### Crystals of space group P4/mmm that contain tungsten: elastic constant C11, Young's modulus and Poisson's ratio

Calculated with PET-OMAD-S in UPET 0.3.1, the elastic constant C11, Young's modulus and Poisson's ratio of 17 crystals of space group P4/mmm that contain tungsten are collected in the table below. Unlike the other columns, the mean atomic mass comes directly from the formula.

\begin{tabular}{lrrrr}
\hline
crystal & mean atomic mass (u) & C11 (GPa) & Young's modulus (GPa) & Poisson's ratio \\
\hline
ReWO6 & 58.3 & 633.15 & 325.5 & 0.276 \\
HfWC2 & 96.6 & 485.70 & 384.3 & 0.281 \\
AlRh2W & 104.2 & 433.94 & 327.9 & 0.270 \\
NbW3 & 161.1 & 386.53 & 260.5 & 0.332 \\
WMoSi4 & 65.4 & 381.70 & 388.8 & 0.188 \\
TaW2Mo & 161.1 & 378.95 & 250.4 & 0.338 \\
PtWMo2 & 142.7 & 377.87 & 296.5 & 0.339 \\
Ti5Ru4W & 82.7 & 357.12 & 228.5 & 0.311 \\
Ta2PtW & 185.2 & 351.52 & 205.2 & 0.362 \\
W2SiC & 101.9 & 336.97 & 163.8 & 0.395 \\
Ta5W4Mo & 173.6 & 310.11 & 161.3 & 0.383 \\
VWSi2Ge2 & 72.7 & 303.06 & 328.8 & 0.196 \\
TiTaW2 & 149.1 & 264.39 & 119.6 & 0.403 \\
TiAlW2 & 110.6 & 219.13 & 158.5 & 0.355 \\
TiTaAl5W & 68.4 & 191.29 & 179.2 & 0.272 \\
Ti2Al5W & 51.8 & 180.66 & 172.5 & 0.268 \\
TiAl6W & 49.2 & 174.73 & 161.3 & 0.285 \\
\hline
\end{tabular}

Elastic constant C11 ranges from 174.73 GPa for TiAl6W to 633.15 GPa for ReWO6. Elastic constant C11 and Young's modulus tend to rise together here: a higher Young's modulus mostly comes with a higher elastic constant C11. Not every pair follows this. For VWSi2Ge2, the Young's modulus is higher than for TaW2Mo (328.8 GPa against 250.4 GPa), but the elastic constant C11 is lower (303.06 GPa against 378.95 GPa).